Crystals of space group R-3m: volume per atom, bulk modulus and transverse speed of sound

This table lists volume per atom, bulk modulus and transverse speed of sound for 14 crystals of space group R-3m, all calculated with SevenNet-0 in SevenNet.

```
crystal,volume per atom (Å³),bulk modulus (GPa),transverse speed of sound (km/s)
Hf6TaC7,12.356,261.13,3.37
LiCoIrSi,11.585,182.30,2.39
Al4Ni2PtRu,13.097,178.43,1.97
Zn2AlGa3O8,10.543,169.20,3.53
Nb7Cu6,15.165,168.75,2.17
Co3RuSi8,13.418,161.59,1.58
Fe2NiCu,11.237,156.92,2.70
Co4NiSi10,12.950,153.54,1.72
BaSrHfSnO6,14.431,149.17,3.52
Zn2AlIn3O8,12.410,145.28,3.04
HfSnS4,21.140,87.65,1.86
GdScTe2,27.857,58.76,1.84
Ca2AuBrO2,20.690,57.56,2.01
TiSn3Se8,26.894,24.91,1.45
```

Bulk modulus and volume per atom mostly pull in opposite directions in this table. It doesn't hold for Nb7Cu6 compared with Zn2AlIn3O8. Its bulk modulus is higher (168.75 GPa against 145.28 GPa), yet its volume per atom, at 15.165 Å³, is larger than that of Zn2AlIn3O8, at 12.410 Å³. If you split off the 3 crystals that contain tin, their average bulk modulus is 87.24 GPa, compared with 153.95 GPa for the others.